# Calculated mean nearest-neighbour distance and surface energy of films with (101) faces

The table lists the mean nearest-neighbour distance and surface energy of 11 films with (101) faces, all calculated with PET-OMat-S in UPET 0.3.1.

| crystal | crystal structure | film | mean nearest-neighbour distance (Å) | surface energy (J/m²) |
|---|---|---|---|---|
| KNi2Se2(101) | I4/mmm | 3.7 Å | 2.4479 | 0.28 |
| Cd(101) | I4/mmm | 13.9 Å | 3.1009 | 0.47 |
| La2InNi2(101) | P4/mbm | 5.2 Å | 2.5460 | 0.83 |
| BaCr2As2(101) | I4/mmm | 3.9 Å | 2.6286 | 0.86 |
| SrNi2Ge2(101) | I4/mmm | 7.7 Å | 2.4462 | 0.90 |
| SrFe2As2(101) | I4/mmm | 11.3 Å | 2.5009 | 0.91 |
| Al2Cu(101) | I4/mcm | 3.8 Å | 2.4830 | 1.09 |
| SrRh2Ge2(101) | I4/mmm | 7.9 Å | 2.5619 | 1.12 |
| Zr2Zn(101) | I4/mmm | 12.6 Å | 2.9296 | 1.65 |
| FeNi(101) | P4/mmm | 6.2 Å | 2.4888 | 2.16 |
| Ni4Mo(101) | I4/m | 6.0 Å | 2.4389 | 2.79 |

Among these crystals, Ni4Mo(101) has the highest surface energy, at 2.79 J/m², while KNi2Se2(101) has the lowest, at 0.28 J/m². Across this set, the mean nearest-neighbour distance does not follow the surface energy in any clear way.